**Computed band gaps for a set of crystals of space group I-4m2**

Listed below are 10 crystals of space group I-4m2 together with their band gaps, as calculated with MS2 in VASP 6.6.1. The geometries used here come from an earlier relaxation with r2SCAN. Unlike the other columns, the mean atomic mass is not calculated but read off from the formula.

| crystal | band gap (eV) | mean atomic mass (u) |
|---|---|---|
| ScNbO4 | 2.3 | 33.64 |
| Sc2GeS4 | 0.6 | 41.54 |
| ScTaO4 | 2.9 | 48.32 |
| AlGa2In2P5 | 1.8 | 55.09 |
| ZrSnS4 | 1.3 | 56.36 |
| NbWO4 | 0.0 | 56.79 |
| HfTiCN | 0.0 | 63.09 |
| HfSnS4 | 1.3 | 70.91 |
| HfMoCN | 0.0 | 75.11 |
| Ga2InSb2As | 0.0 | 95.45 |

On the whole, the band gap is smaller in crystals whose mean atomic mass is higher, although not in every case. Compare AlGa2In2P5 with Sc2GeS4. Although AlGa2In2P5 has the higher mean atomic mass (55.09 u versus 41.54 u), its band gap of 1.8 eV is larger than that of Sc2GeS4, which is 0.6 eV. Likewise, HfSnS4 and NbWO4 do not follow the general pattern: the mean atomic mass is higher for HfSnS4 (70.91 u) than for NbWO4 (56.79 u), while the band gap is larger for HfSnS4 (1.3 eV) than for NbWO4 (0.0 eV). For the 3 crystals that contain scandium, the band gap averages 1.9 eV. The other crystals in the table average 0.6 eV. Compare ZrSnS4 and NbWO4: the mean atomic mass is 56.36 u and 56.79 u, nearly identical, whereas the band gap is 1.3 eV and 0.0 eV.